This report covers 8 crystals that contain arsenic. For each of them I calculated the mean nearest-neighbour distance, Grüneisen parameter and heat capacity at 300 K with PBEsol in VASP 6.6.1, and the table gives the values.

\begin{tabular}{lrrr}
\hline
crystal & mean nearest-neighbour distance (Å) & Grüneisen parameter at 300 K & isobaric heat capacity at 300 K (J/(K·mol of atoms)) \\
\hline
Y2AsPO8 (I-4m2) & 1.739 & 0.8 & 17.7 \\
BiAsO4 (I4\_1/a) & 1.839 & 1.5 & 19.4 \\
Li3As (P6\_3/mmc) & 2.528 & 1.1 & 21.7 \\
Ga3AsP2 (Imm2) & 2.367 & 0.7 & 22.4 \\
Li2ZnCdAs2 (P-4m2) & 2.606 & 1.3 & 23.5 \\
PdAs2 (Pa-3) & 2.458 & 1.6 & 23.7 \\
SrSn2As2 (R-3m) & 2.853 & 1.2 & 24.6 \\
CaAuAs (half-Heusler) & 2.809 & 2.3 & 25.0 \\
\hline
\end{tabular}

- SrSn2As2 comes out with the largest mean nearest-neighbour distance in the table, 2.853 Å, while the smallest mean nearest-neighbour distance, 1.739 Å, belongs to Y2AsPO8.
- As far as I can see, the mean nearest-neighbour distance tends to follow the heat capacity at 300 K: where the heat capacity at 300 K is higher, the mean nearest-neighbour distance is usually larger too.
- I note an exception in Ga3AsP2 compared with Li3As: its heat capacity at 300 K is higher (22.4 J/(K·mol of atoms) versus 21.7 J/(K·mol of atoms)), while its mean nearest-neighbour distance is smaller (2.367 Å versus 2.528 Å).